# Distance to the site's neighbours and change in volume per atom of point defects in crystals that contain carbon

In this table, 6 point defects in crystals that contain carbon appear with their distance to the site's neighbours and change in volume per atom. None of the numbers were measured. All were calculated with PBE+D3(BJ) in VASP 6.6.1.

```
crystal   crystal structure                                            defect  mean distance to neighbours (Å)  change in volume (%)
SiC                    Cmmm                         N-doped, cell of 28 atoms                            1.373                  -1.0
SnC             zinc blende                         N-doped, cell of 32 atoms                            2.212                   0.2
Pb2Se2C               I-4m2                        As-doped, cell of 25 atoms                            2.795                   3.5
CuC2S2N2                P-1                                           12.5% B                            1.284                  -0.7
Si8GeC7                  Pm                                           12.5% P                            1.861                  -0.5
Be3CS                  P3m1  25% Cl, −1.2% biaxial strain in the (0001) plane                            2.167                  12.6
```

At the top end of the change in volume per atom range stands Be3CS with 25% Cl with 12.6 %. The bottom end is N-doped SiC with -1.0 %. Sorting by distance to the site's neighbours brings out a trend: the change in volume per atom is mostly larger where the distance to the site's neighbours is larger, even if not in every case. For N-doped SiC and CuC2S2N2 with 12.5% B the tendency is reversed: distance to the site's neighbours 1.373 Å against 1.284 Å, change in volume per atom -1.0 % against -0.7 %, so N-doped SiC has the larger distance to the site's neighbours but the smaller change in volume per atom.